## Densities of states near the Fermi level across crystals that contain yttrium

Below are densities of states near the Fermi level of 12 crystals that contain yttrium, calculated with PBEsol+SOC using VASP. All structures had been relaxed with PBEsol before these runs. Mean atomic masses are from the formulas, not from the runs.

| crystal | structure | mean atomic mass (u) | DOS within 0.2 eV of the Fermi level (states/eV per atom) |
|---|---|---|---|
| LiYAuP2 | Pmmm | 70.95 | 0.431 |
| LiYZnP2 | Pmmm | 44.63 | 0.223 |
| YNi2 | cubic Laves | 68.76 | 0.515 |
| Y2C | R-3m | 63.27 | 0.932 |
| YCuO3 | cubic perovskite | 40.09 | 0.204 |
| Y2CuO4 | I4/mmm | 43.62 | 0.098 |
| YAuSn | P6_3mc | 134.86 | 0.147 |
| YGa5Co | P4/mmm | 70.92 | 0.271 |
| YFe2 | cubic Laves | 66.87 | 0.944 |
| YZnSn | P6_3/mmc | 91.00 | 0.450 |
| YTi2S4I | P4/mmm | 54.97 | 0.487 |
| YFe2Ge2 | I4/mmm | 69.17 | 0.972 |

In this set, the mean atomic mass shows no clear trend with the density of states near the Fermi level.